For 9 films with (100) faces that contain sulfur, the electron affinity, ionisation energy and minimum direct gap given here were calculated with HSE06@PBE, using GPAW. All structures used here had first been relaxed with r2SCAN.

```
crystal,crystal structure,film,electron affinity (eV),ionisation energy (eV),minimum direct gap (eV)
LaHS(100),P4/nmm,16.3 Å,2.73,4.153,1.42
Zn4TeSe2S(100),I-42m,11.4 Å,3.70,5.094,1.51
RbKS3(100),Cmc2_1,14.7 Å,2.87,5.282,2.41
ZnCd2Se2S(100),I-4m2,6.3 Å,3.80,6.246,2.45
ZrHfS4(100),I-4m2,5.1 Å,4.48,6.890,2.68
ZrSO(100),P4/nmm,5.4 Å,3.48,6.204,2.72
ZnCd2SeS2(100),I-4m2,4.1 Å,3.42,6.292,2.87
NaLuSeS(100),I4_1md,11.2 Å,2.46,5.752,3.29
MgZn4S5(100),Imm2,3.8 Å,2.93,7.064,4.14
```

As a rule, though with some exceptions, the crystals with the higher ionisation energies also have the larger minimum direct gaps. ZrHfS4(100) goes against this trend. Its ionisation energy is higher than that of NaLuSeS(100), 6.890 eV against 5.752 eV. Yet its minimum direct gap is smaller, 2.68 eV against 3.29 eV. Of all entries, LaHS(100) has the smallest minimum direct gap at 1.42 eV, and MgZn4S5(100) the largest at 4.14 eV.